## Results for crystals that contain nitrogen: mean nearest-neighbour distance, density, Fermi velocity and density of states near the Fermi level

Calculated values of mean nearest-neighbour distance, density, Fermi velocity and density of states near the Fermi level are reported here for 11 crystals that contain nitrogen. All calculations used PBEsol as implemented in Quantum ESPRESSO.

```
crystal  structure  mean nearest-neighbour distance (Å)  density (g/cm³)  mean Fermi velocity (×10⁵ m/s)  DOS within 0.2 eV of the Fermi level (states/eV per atom)
Mg2InN        R-3m                                 2.40             4.39                            5.54                                                       0.28
Ga2PN        P-3m1                                 2.28             5.95                            9.37                                                       0.32
HfNbCN         R3m                                 2.23            10.96                            6.79                                                       0.32
TiSnN2        R-3m                                 2.21             6.71                            2.88                                                       0.18
HfTiCN         R3m                                 2.19             9.74                            6.73                                                       0.29
TiNbCN         R3m                                 2.15             6.79                            6.42                                                       0.34
TaWCN          R3m                                 2.13            15.24                            6.74                                                       0.32
NbVN2        P-6m2                                 2.11             7.47                            2.46                                                       0.17
HfCrN2        Pmm2                                 2.11            11.00                            2.35                                                       0.22
Ti2CN        P-6m2                                 2.03             4.47                            4.51                                                       0.35
BSbN2         P3m1                                 1.74             6.26                            4.47                                                       0.23
```

A higher density of states near the Fermi level mostly goes with a higher Fermi velocity in this table. Ti2CN and Ga2PN do not follow this tendency. Ti2CN has the higher density of states near the Fermi level (0.35 states/eV per atom against 0.32 states/eV per atom), but its Fermi velocity is lower (4.51 ×10⁵ m/s against 9.37 ×10⁵ m/s). TiNbCN and HfNbCN also depart from the tendency. TiNbCN has the higher density of states near the Fermi level, 0.34 states/eV per atom compared with 0.32 states/eV per atom, but its Fermi velocity of 6.42 ×10⁵ m/s is lower than the 6.79 ×10⁵ m/s of HfNbCN. Some of these crystals exist only on paper, and calculations of this kind cannot show whether all of them can be made.